## Crystals of the Cu3Au type: Drude plasma energy and net spin moment per atom

Calculated Drude plasma energy and net spin moment per atom of 10 crystals of the Cu3Au type (PBE, VASP 6.6.1).

| crystal | Drude plasma energy (eV) | net moment per atom (μB) |
|---|---|---|
| NiRh3 | 7.287 | 0.53 |
| CoRh3 | 7.077 | 0.76 |
| CoW3 | 7.054 | 0.11 |
| Co3Au | 6.559 | 1.31 |
| Co3Rh | 6.525 | 1.48 |
| Fe3Ni | 5.953 | 2.07 |
| Ni3Cu | 5.780 | 0.36 |
| AlNi3 | 4.311 | 0.18 |
| GaNi3 | 4.226 | 0.19 |
| Mn3Ge | 3.494 | 1.32 |

These entries show no clear dependence of the net spin moment per atom on the Drude plasma energy.